Each row below is one of 8 point defects in crystals that contain cobalt, with its distance to the site's neighbours and change in volume per atom as calculated by UPET using PET-OMat-S.

| crystal | crystal structure | defect | mean distance to neighbours (Å) | change in volume (%) |
|---|---|---|---|---|
| Al6CoRh | P-6m2 | Si-doped, cell of 32 atoms | 2.37 | −0.4 |
| YCo5 | P6/mmm | 3.33% Fe | 2.44 | 0.3 |
| Co3S4 | Fd-3m | Mg-doped, cell of 28 atoms | 2.48 | 3.5 |
| FeCo3Ni3Pt | P4mm | 16.7% Cu, −1.5% biaxial strain in the (001) plane | 2.51 | 0.2 |
| CoSi2 | fluorite | 12.5% Cd | 2.52 | 7.8 |
| Co8Ni3Ir3 | P3m1 | 4.17% Fe | 2.54 | 0.2 |
| TaCo6Mo | P-6m2 | Ni-doped, cell of 24 atoms | 2.55 | 0.2 |
| Al3Co2 | C2/m | 8.33% Fe | 2.60 | 0.0 |

If you compare distance to the site's neighbours with change in volume per atom row by row, no consistent trend shows up. The change in volume per atom spans from −0.4 % for Si-doped Al6CoRh up to 7.8 % for CoSi2 with 12.5% Cd.